**Calculated values for crystals of space group C2/m: bulk modulus and volume per atom**

Here we turn to 8 crystals of space group C2/m. Their bulk modulus and volume per atom, as listed in the table, come from calculations with PBE performed in the unnamed code.

| crystal | bulk modulus (GPa) | volume per atom (Å³) |
|---|---|---|
| Al2Ga3InN6 | 208 | 9.90 |
| Ti5SnN6 | 231 | 10.23 |
| Sc4Al3InN8 | 200 | 10.59 |
| TiZnO3 | 129 | 11.68 |
| ZrHfN2 | 256 | 11.95 |
| K2MgMnF6 | 52 | 14.44 |
| KZr2BiO6 | 76 | 18.72 |
| K2SiPbTe4 | 25 | 34.29 |

The highest bulk modulus in the table, 256 GPa, belongs to ZrHfN2, whereas K2SiPbTe4 has the lowest, 25 GPa. Crystals with a larger volume per atom tend to have a lower bulk modulus. The tendency is not without exceptions. Thus ZrHfN2 has a larger volume per atom than Al2Ga3InN6 (11.95 Å³ against 9.90 Å³), yet its bulk modulus is higher: 256 GPa compared with 208 GPa. Splitting the table, one finds a mean bulk modulus of 51 GPa among the 3 crystals that contain potassium and of 205 GPa among the others.